Calculated mean nearest-neighbour distance and density of crystals of space group Pm

Below are the mean nearest-neighbour distance and density of 12 crystals of space group Pm, obtained from r2SCAN calculations in the unnamed code. The mean atomic mass is independent of the calculations, being determined by the formula.

```
crystal      mean atomic mass (u)  mean nearest-neighbour distance (Å)  density (g/cm³)
PdPtGe                        125                                 2.51           13.546
Ta3PtSi4                      106                                 2.47           11.573
PtPb3Te2Se2                   154                                 2.76            8.304
Ti4PdPt3Si8                    69                                 2.46            7.354
Ti3IrSi4                       56                                 2.47            6.489
Ga6In2As5N3                    67                                 2.16            5.836
Ge5C3                          50                                 2.04            5.794
Zr3TiAl3Ga                     59                                 2.88            5.354
Ga7SbAs8                       76                                 2.47            5.232
Zn3HgS4                        66                                 2.36            5.180
Al4Ga3In                       54                                 2.81            4.995
Mg2ZnCuO4                      30                                 1.94            4.105
```

Ordered by density, the crystals fall roughly into the same order of mean atomic mass. Ti3IrSi4 is an exception: its density is higher than that of Ga7SbAs8 (6.489 g/cm³ against 5.232 g/cm³), yet its mean atomic mass is lower (56 u against 76 u). Although the atoms of Ga7SbAs8 are heavier than those of Ti3IrSi4, Ga7SbAs8 is the less dense crystal. Density is mean atomic mass over volume per atom, and the volume per atom of Ga7SbAs8, 24.0 Å³, exceeds that of Ti3IrSi4, 14.3 Å³, enough to outweigh the greater mass.